The table below lists the density and mean nearest-neighbour distance of 20 crystals that contain oxygen, calculated with SevenNet-l3i5+D3(BJ) in SevenNet. The mean atomic mass in the table is not a calculated result but follows directly from the chemical formula.

| crystal | mean atomic mass (u) | density (g/cm³) | mean nearest-neighbour distance (Å) |
|---|---|---|---|
| ScNbO4 (Cmmm) | 34 | 4.6 | 2.02 |
| HfTi3O8 (Cmmm) | 38 | 5.7 | 1.97 |
| BiSb3Br4O4 (I4mm) | 80 | 6.6 | 2.53 |
| ScAsO4 (I-4) | 31 | 2.3 | 1.75 |
| AlGaIn2O6 (R3) | 42 | 6.5 | 1.96 |
| TaBiO4 (Cmc2_1) | 76 | 9.0 | 2.03 |
| NaHO (Pbcm) | 13 | 2.3 | 1.43 |
| GeO2 (P6_422) | 35 | 3.5 | 1.74 |
| YAl2InO6 (R3) | 35 | 5.3 | 1.99 |
| SiO2 (rutile) | 20 | 4.2 | 1.77 |
| LiNbO3 (R3c) | 30 | 4.6 | 1.93 |
| LaTaO4 (Cmc2_1) | 64 | 7.7 | 2.03 |
| ScBiO3 (cubic perovskite) | 60 | 7.6 | 2.19 |
| BaO2 (I4/mmm) | 56 | 5.5 | 1.90 |
| AlPO4 (I-4) | 20 | 2.2 | 1.57 |
| NbInSi2O8 (I-4m2) | 33 | 5.0 | 1.72 |
| ZrTiO4 (C2/m) | 34 | 4.2 | 1.95 |
| Sr2TaAlO6 (P4/mmm) | 48 | 6.5 | 2.09 |
| BiOF (R-3m) | 81 | 8.8 | 2.35 |
| ZrHfO4 (P-4m2) | 56 | 8.2 | 2.08 |

At 2.53 Å, the mean nearest-neighbour distance of BiSb3Br4O4 is the largest in the set. At the other end, NaHO has a mean nearest-neighbour distance of 1.43 Å. Sorting the table by density shows the mean nearest-neighbour distance generally increasing as well, with some exceptions.

The tendency does not hold for TaBiO4 and BiSb3Br4O4. The density is 9.0 g/cm³ for TaBiO4 and 6.6 g/cm³ for BiSb3Br4O4, while the mean nearest-neighbour distance is 2.03 Å and 2.53 Å respectively, so the mean nearest-neighbour distance of TaBiO4 is smaller. BaO2 and ScNbO4 provide a further counter-example. The density is higher for BaO2 than for ScNbO4, at 5.5 g/cm³ and 4.6 g/cm³ respectively, whereas the mean nearest-neighbour distance of BaO2 (1.90 Å) is smaller than that of ScNbO4 (2.02 Å).